For 8 films with (11-20) faces, the following table gives the minimum direct gap, electron affinity and ionisation energy as calculated with HSEsol in VASP 6.6.1. The crystal structures come from an earlier relaxation with PBE.

| crystal | crystal structure | film | minimum direct gap (eV) | electron affinity (eV) | ionisation energy (eV) |
|---|---|---|---|---|---|
| In2SbAs(11-20) | P3m1 | 4.5 Å | 2.1 | 3.458 | 5.608 |
| Al4SbAs2P(11-20) | R3m | 10.2 Å | 1.4 | 4.397 | 5.470 |
| BN(11-20) | wurtzite | 10.2 Å | 5.7 | 2.218 | 7.642 |
| LaYCu2O4(11-20) | – | 8 Å, Y at the surface | 3.8 | 1.830 | 5.611 |
| In3SbAsP(11-20) | P3m1 | 4.4 Å | 2.2 | 3.530 | 5.560 |
| Ga4BiSbP2(11-20) | – | 8 Å, Bi at the surface | 1.7 | 3.525 | 5.030 |
| SnPbTeS(11-20) | R3m | 6.6 Å | 1.1 | 4.021 | 4.800 |
| CsNaF2(11-20) | R-3m | 7.6 Å | 6.3 | 0.891 | 7.149 |

Crystals with a larger minimum direct gap tend to have a smaller electron affinity, though the relation is not strict. The tendency does not hold for Al4SbAs2P(11-20) and SnPbTeS(11-20). With 1.4 eV against 1.1 eV, Al4SbAs2P(11-20) has the larger minimum direct gap, yet its electron affinity is larger: 4.397 eV against 4.021 eV.